Calculated band gap and electron affinity of single layers that contain sulfur

What follows is a set of 9 single layers that contain sulfur, with the band gap and electron affinity of each worked out by calculation with rSCAN in GPAW. The structures used here come from an earlier relaxation with r2SCAN, a different method from the one used for the values.

```
crystal,band gap (eV),electron affinity (eV)
NbS2I2,1.73,4.10
Zr2Se3S,0.92,5.23
NbS2Br2,1.88,4.09
Al3TeSeS,2.12,3.81
InS,2.18,4.50
Zr3TeSeS4,1.03,5.18
TiSn3S8,0.83,6.05
TiPt2TeSe4S,0.20,4.83
NbS2Cl2,1.94,4.05
```

Of all the crystals here, TiSn3S8 has the largest electron affinity, at 6.05 eV, and Al3TeSeS the smallest electron affinity, at 3.81 eV. A larger band gap tends to go with a smaller electron affinity in this table. The trend is not without exceptions. The band gap of Zr2Se3S is larger than that of TiPt2TeSe4S, 0.92 eV compared with 0.20 eV, but the electron affinity of Zr2Se3S is larger: 5.23 eV against 4.83 eV. InS and NbS2Br2 break the pattern too: InS has the larger band gap (2.18 eV against 1.88 eV), yet its electron affinity, at 4.50 eV, is larger than that of NbS2Br2 (4.09 eV). If the table is split in two, the 3 crystals that contain niobium average 4.08 eV in electron affinity, while the remaining ones average 4.93 eV.